For this sheet I ran GLLB-SC calculations in GPAW 26.7.0 on 8 crystals that contain zirconium. The table gives the resulting minimum direct gaps. I took the crystal structures from earlier relaxations with PBE. The column of mean atomic mass needs no calculation, since the formula determines it.

| crystal | minimum direct gap (eV) | mean atomic mass (u) |
|---|---|---|
| ZrSi3O8 (P3) | 8.90 | 25.3 |
| ZrGeO4 (I4_1/a) | 6.55 | 38.0 |
| Zr3GeO8 (I-42m) | 7.09 | 39.5 |
| Zr2HfSiO8 (I-4) | 7.27 | 43.1 |
| Zr3HfO8 (Pmm2) | 7.35 | 48.3 |
| ZrHf2TiO8 (I-42m) | 5.83 | 52.0 |
| KZr2BiO6 (Pmm2) | 5.98 | 52.7 |
| Zr2TiPb3O9 (Cm) | 4.72 | 66.4 |

The minimum direct gap ranges from 4.72 eV for Zr2TiPb3O9 up to 8.90 eV for ZrSi3O8. Crystals with a higher mean atomic mass mostly have a smaller minimum direct gap. I note an exception in Zr3HfO8 and ZrGeO4: Zr3HfO8 has the higher mean atomic mass (48.3 u, against 38.0 u for ZrGeO4), while its minimum direct gap of 7.35 eV is larger than the 6.55 eV of ZrGeO4.